Using the unnamed code with PBE, we calculated the distance to the site's neighbours, maximum atomic spin moment, change in volume per atom and gap between filled and empty levels for 10 silver-doped crystals. The table shows what came out.

| crystal | crystal structure | defect | mean distance to neighbours (Å) | max. spin moment of an atom (μB) | change in volume (%) | gap between filled and empty levels (eV) |
|---|---|---|---|---|---|---|
| TiO2 | P4_2/mnm | Ag-doped, cell of 48 atoms | 2.0792 | 0.314 | 1.2 | 0.14 |
| Zn3CdO4 | Pm | Ag-doped, −1.5% biaxial strain in the (001) plane, cell of 32 atoms | 2.2050 | 0.273 | 0.4 | 0.00 |
| HfZn2SnO6 | R3 | Ag-doped, cell of 40 atoms | 2.2333 | 0.365 | 1.0 | 0.00 |
| Si3SnO8 | Immm | Ag-doped, cell of 48 atoms | 2.0496 | 0.381 | 3.1 | 0.25 |
| Mg2SiO4 | spinel | Ag-doped, cell of 56 atoms | 2.2510 | 0.382 | 1.6 | 0.00 |
| MgZn5O6 | Cm | Ag-doped, cell of 36 atoms | 2.2400 | 0.249 | 1.6 | 0.00 |
| Mg2Zn3O5 | Imm2 | Ag-doped, cell of 30 atoms | 2.2315 | 0.279 | 1.9 | 0.11 |
| MgZnO2 | P-4m2 | Ag-doped, cell of 32 atoms | 2.2210 | 0.290 | 1.7 | 0.15 |
| Si2GeO6 | C2 | Ag-doped, cell of 36 atoms | 1.9868 | 0.171 | 3.2 | 0.16 |
| Mg3Zn5O8 | Cm | Ag-doped, cell of 32 atoms | 2.2326 | 0.268 | 1.8 | 0.00 |

The gap between filled and empty levels and the distance to the site's neighbours mostly move in opposite directions here. The tendency does not hold everywhere. Compare Ag-doped Mg2Zn3O5 and Ag-doped Zn3CdO4: the gap between filled and empty levels is 0.11 eV for Ag-doped Mg2Zn3O5 and 0.00 eV for Ag-doped Zn3CdO4, while the distance to the site's neighbours is 2.2315 Å for Ag-doped Mg2Zn3O5 and 2.2050 Å for Ag-doped Zn3CdO4, so the distance to the site's neighbours of Ag-doped Mg2Zn3O5 is larger. Taking only the 6 crystals that contain zinc, we get a mean gap between filled and empty levels of 0.04 eV. The other crystals give 0.14 eV.